The table covers 15 crystals of space group C2/m that contain nitrogen. Its columns give the mean nearest-neighbour distance, shear modulus, bulk modulus and formation energy, computed with SevenNet-0 in SevenNet.

```
crystal     mean nearest-neighbour distance (Å)  shear modulus (GPa)  bulk modulus (GPa)  formation energy (eV/atom)
Ti6AlN7                                    2.08               145.20                 294                       −1.67
Ti4CN3                                     2.12               153.77                 280                       −1.61
Zr3HfN4                                    2.27                98.35                 265                       −1.73
Al4GaN5                                    2.01               155.40                 263                       −1.06
Hf4CN3                                     2.26               108.91                 255                       −1.64
Zr4CN3                                     2.31               111.90                 238                       −1.54
ScAl3Ga2N6                                 2.03               144.80                 227                       −0.98
Sc4AlInN6                                  2.18               110.08                 210                       −1.44
Sc6InBiN8                                  2.24               101.57                 206                       −1.32
Sc6AlN7                                    2.20               106.57                 196                       −1.82
YAl2InN4                                   2.13                80.92                 192                       −0.86
Sc6InN7                                    2.24                99.73                 189                       −1.66
YScN2                                      2.31               100.91                 184                       −1.81
ScInN2                                     2.29                85.18                 172                       −0.85
YInN2                                      2.37                72.12                 150                       −0.77
```

Crystals with a higher bulk modulus tend to have a higher shear modulus as well. The rule is not strict. Compare Zr3HfN4 and Sc4AlInN6. Zr3HfN4 has the higher bulk modulus, 265 GPa against 210 GPa. But its shear modulus, 98.35 GPa, is lower than the 110.08 GPa of Sc4AlInN6. Take the averages. The 3 crystals that contain yttrium come to 84.65 GPa in shear modulus, and the rest to 118.45 GPa.